The table lists the heat capacity at 300 K, longitudinal speed of sound and mean nearest-neighbour distance of 9 crystals that contain iridium. All values were calculated with PET-OMAD-S in UPET 0.3.1.

```
crystal              isobaric heat capacity at 300 K (J/(K·mol of atoms))  longitudinal speed of sound (km/s)  mean nearest-neighbour distance (Å)
IrSbS (P2_13)                                                       22.83                                5.02                               2.4591
PtIr3 (Cu3Au type)                                                  24.41                                5.13                               2.7214
PdIr3 (Cu3Au type)                                                  24.57                                5.22                               2.7130
IrRu (WC type)                                                      23.72                                5.86                               2.6619
PdIr (P4/mmm)                                                       24.47                                5.05                               2.7098
LaIr2 (cubic Laves)                                                 24.85                                4.00                               2.8638
Al4Rh3Ir (Im-3m)                                                    22.66                                5.93                               2.5764
Nb6IrSn (Pm-3)                                                      24.23                                5.13                               2.6208
RhIr (P4/mmm)                                                       23.95                                5.92                               2.6890
```

The heat capacity at 300 K and the mean nearest-neighbour distance tend to rise together. Some crystals do not follow this. IrSbS and Al4Rh3Ir do not fit the tendency. The heat capacity at 300 K is 22.83 J/(K·mol of atoms) for IrSbS and 22.66 J/(K·mol of atoms) for Al4Rh3Ir. The mean nearest-neighbour distance is 2.4591 Å for IrSbS and 2.5764 Å for Al4Rh3Ir, so the mean nearest-neighbour distance of IrSbS is smaller. LaIr2 has the largest mean nearest-neighbour distance in the table, at 2.8638 Å. IrSbS has the smallest, at 2.4591 Å.